Below you'll find minimum direct gaps of 10 crystals of space group I4_1/amd, as calculated with PBE in GPAW 26.7.0. Structures came from an earlier relaxation with PBEsol. Mean atomic masses are taken from the formulas rather than calculated.

| crystal | mean atomic mass (u) | minimum direct gap (eV) |
|---|---|---|
| BSbO4 | 32.8 | 1.69 |
| LuTaO4 | 70.0 | 4.26 |
| ScGaN2 | 35.7 | 1.54 |
| ScPO4 | 23.3 | 4.94 |
| TaBO4 | 42.6 | 3.64 |
| LuVO4 | 48.3 | 2.90 |
| SnO2 | 50.2 | 1.73 |
| BaCu2O2 | 59.3 | 1.32 |
| CaZnO2 | 34.4 | 3.13 |
| LuPO4 | 45.0 | 6.12 |

Comparing minimum direct gap with mean atomic mass across the table, I don't see a clear pattern. If you take the 3 crystals that contain lutetium, their minimum direct gap averages 4.43 eV, while the rest come to 2.57 eV.